The table below lists the calculated work function and density of states near the Fermi level of 16 films that contain tantalum, obtained with PBEsol in Quantum ESPRESSO 7.5.

| crystal | crystal structure | film | work function (eV) | DOS within 0.2 eV of the Fermi level (states/eV per atom) |
|---|---|---|---|---|
| TaB(001) | – | 8 Å, Ta at the surface | 3.7 | 0.254 |
| TaAlCo2(110) | P4/mmm | 9.8 Å | 4.7 | 0.916 |
| Ta3CN2(010) | Ama2 | 9.0 Å | 4.7 | 0.476 |
| Ta2NbN3(010) | Imm2 | 9.0 Å | 4.6 | 0.515 |
| ScTaFeRu(110) | P4mm | 4.4 Å | 4.1 | 1.262 |
| Ta2NbMo3(010) | – | 14 Å, Nb at the surface | 4.6 | 0.766 |
| Ti3Ta(10-10) | – | 10 Å, Ta at the surface | 4.9 | 1.575 |
| TaWN2(11-20) | P-6m2 | 8.7 Å | 4.5 | 0.343 |
| TaGe2(0001) | – | 11 Å, Ge at the surface | 4.4 | 0.709 |
| Ta2C(10-10) | – | 11 Å, Ta at the surface | 3.7 | 0.690 |
| TaVN2(100) | Imm2 | 5.7 Å | 4.3 | 0.782 |
| TiTaO4(010) | Cmmm | 10.1 Å | 4.2 | 0.440 |
| HfTa5Nb(100) | – | 10 Å, Hf at the surface | 3.7 | 1.412 |
| ScTaB2(100) | Pmn2_1 | 4.7 Å | 3.7 | 0.551 |
| TaWSi4(100) | C2/m | 12.0 Å | 4.3 | 0.519 |
| Ta2NbPN2(10-10) | – | 9 Å, P at the surface | 5.0 | 0.444 |

Reading down the column, Ti3Ta(10-10) has the highest density of states near the Fermi level, 1.575 states/eV per atom, and TaB(001) the lowest, 0.254 states/eV per atom. Comparing density of states near the Fermi level with work function row by row, no consistent pattern appears.